Calculated elastic constant C13, c-axis thermal expansion coefficient at 300 K and Grüneisen parameter of crystals that contain niobium

This table collects the calculated elastic constant C13, c-axis thermal expansion coefficient at 300 K and Grüneisen parameter of 13 crystals that contain niobium. VASP serves for all calculations, which use PBEsol.

```
crystal	structure	C13 (GPa)	c-axis thermal expansion coefficient at 300 K (×10⁻⁶/K)	Grüneisen parameter at 300 K
LiNbO3	R-3	20.90	32.5	1.697
LiNbS2	P6_3/mmc	40.00	20.5	1.351
TaNbMo2	P4/mmm	153.25	5.3	1.653
NbC	WC type	145.35	6.3	1.907
Ta2NbN3	P-6m2	157.44	3.9	1.528
NbWSi4	P4/mmm	105.03	7.0	1.622
NaNbSe2	P6_3/mmc	35.95	19.4	1.330
NbRh	P4/mmm	183.84	4.8	2.253
NbAl	I4_1/amd	100.55	6.8	1.589
NbW2	I4/mmm	179.83	5.1	1.594
KNbO2	P6_3/mmc	56.80	12.8	1.550
KNbS2	P6_3/mmc	35.63	14.2	1.260
TiNbN2	P-6m2	116.75	5.2	1.632
```

A higher elastic constant C13 mostly goes with a smaller c-axis thermal expansion coefficient at 300 K in this set. Compared with KNbS2, LiNbS2 has a higher elastic constant C13 (40.00 GPa against 35.63 GPa), yet a larger c-axis thermal expansion coefficient at 300 K (20.5 ×10⁻⁶/K against 14.2 ×10⁻⁶/K), contrary to the trend. The c-axis thermal expansion coefficient at 300 K ranges from 3.9 ×10⁻⁶/K for Ta2NbN3 to 32.5 ×10⁻⁶/K for LiNbO3.